This data set holds 13 crystals of space group R3m that contain arsenic with their estimated Vickers hardness, Poisson's ratio, elastic constant C33 and volume per atom, all calculated with PET-OMat-S using UPET.

```
crystal,estimated Vickers hardness (GPa),Poisson's ratio,C33 (GPa),volume per atom (Å³)
B5Sb3As2,13,0.17,251.58,16.6
GaB3SbAs3,10,0.21,192.76,17.4
Ga5AsP4,7,0.23,152.87,21.4
Al2Ga3As2P3,7,0.24,148.63,22.0
Al7As3P4,7,0.26,150.29,22.0
Al7As6P,6,0.25,139.84,23.1
Al4SbAsP2,5,0.27,137.10,23.6
In4As2PN,4,0.30,117.69,25.2
AlGa6Sb3As4,5,0.24,109.35,26.4
In7AsP6,5,0.28,110.19,26.9
Ga6InSb4As3,4,0.26,98.56,28.3
In7As5P2,4,0.27,100.11,28.7
Ga3In4Sb6As,3,0.27,81.77,32.7
```

Where the estimated Vickers hardness was higher, the Poisson's ratio was mostly lower. Not every pair followed it. Al7As3P4 had a higher estimated Vickers hardness than AlGa6Sb3As4 (7 GPa against 5 GPa), but a Poisson's ratio of 0.26, which was higher than the 0.24 of AlGa6Sb3As4. In7AsP6 compared with Ga6InSb4As3 is an exception too. Although the estimated Vickers hardness of In7AsP6 is higher (5 GPa against 4 GPa), its Poisson's ratio is higher: 0.28 against 0.26. The mean Poisson's ratio was 0.28 for the 5 crystals that contain indium and 0.23 for the rest.